For 14 crystals that contain magnesium we calculated the volume per atom and density with PET-MAD-S 1.6 in UPET, and the table collects those values. The mean atomic mass column is just worked out from the formula of each crystal.

| crystal | mean atomic mass (u) | volume per atom (Å³) | density (g/cm³) |
|---|---|---|---|
| MgCd3TeSe3 (P3m1) | 90.8 | 29.900 | 5.040 |
| MgPdTe4 (P2_1/c) | 106.9 | 27.452 | 6.464 |
| LaMg4 (Fmmm) | 47.2 | 26.879 | 2.917 |
| LaMgAg2 (Heusler) | 94.7 | 23.560 | 6.677 |
| Mg3Sn (Cu3Au type) | 47.9 | 22.101 | 3.599 |
| MgZn7Se2S6 (P3m1) | 52.0 | 20.732 | 4.166 |
| MgCdC2S6 (R-3) | 35.3 | 19.354 | 3.030 |
| Mg3SeS2 (P-3m1) | 36.0 | 18.591 | 3.216 |
| MgZn (Amm2) | 44.8 | 17.999 | 4.137 |
| Mg2Cu (Fddd) | 37.4 | 17.741 | 3.499 |
| MgCu4Sn (F-43m) | 66.2 | 14.216 | 7.733 |
| MgCdO2 (P4/mmm) | 42.2 | 11.548 | 6.065 |
| MgNi3C (Pm-3m) | 42.5 | 10.843 | 6.505 |
| Mg2TiSnO6 (R3) | 31.1 | 10.764 | 4.801 |

A crystal with a larger volume per atom here usually also has a higher mean atomic mass, though it isn't a strict rule. Not every crystal fits, though. MgCdC2S6 has a volume per atom of 19.354 Å³ against 14.216 Å³ for MgCu4Sn, but its mean atomic mass, at 35.3 u, is lower than the 66.2 u of MgCu4Sn. The volume per atom spans from 10.764 Å³ for Mg2TiSnO6 up to 29.900 Å³ for MgCd3TeSe3.